Formation energy, density, mean nearest-neighbour distance and minimum direct gap for a set of crystals of space group Pm

Here 10 crystals of space group Pm are compared by their formation energy, density, mean nearest-neighbour distance and minimum direct gap, each value calculated with PBEsol as implemented in VASP 6.6.1.

```
crystal     formation energy (eV/atom)  density (g/cm³)  mean nearest-neighbour distance (Å)  minimum direct gap (eV)
Cd4Te3Se                        −0.412             5.79                               2.7260                     0.42
Sc2Ga3InN6                      −0.707             6.52                               2.1359                     0.97
Sc2AlIn3N6                      −0.764             6.59                               2.2078                     1.77
Li2TeH2O                        −0.952             3.39                               1.5787                     0.73
Y2Al3B3N8                       −1.025             4.12                               1.7403                     1.31
ScAl6GaN8                       −1.398             3.66                               1.9036                     3.63
Nb2SnPb3O9                      −1.951             7.82                               2.0567                     2.01
Ti2SnPb3O9                      −2.101             8.41                               2.0316                     2.18
ZrSi3O8                         −2.854             3.01                               1.6931                     4.02
Sc3AlO6                         −3.278             3.74                               1.9843                     2.58
```

If the rows are compared pairwise, the one with the higher density usually also has the larger mean nearest-neighbour distance. Against the tendency, Ti2SnPb3O9 combines a higher density than Cd4Te3Se (8.41 g/cm³ against 5.79 g/cm³) with a mean nearest-neighbour distance that is smaller (2.0316 Å against 2.7260 Å).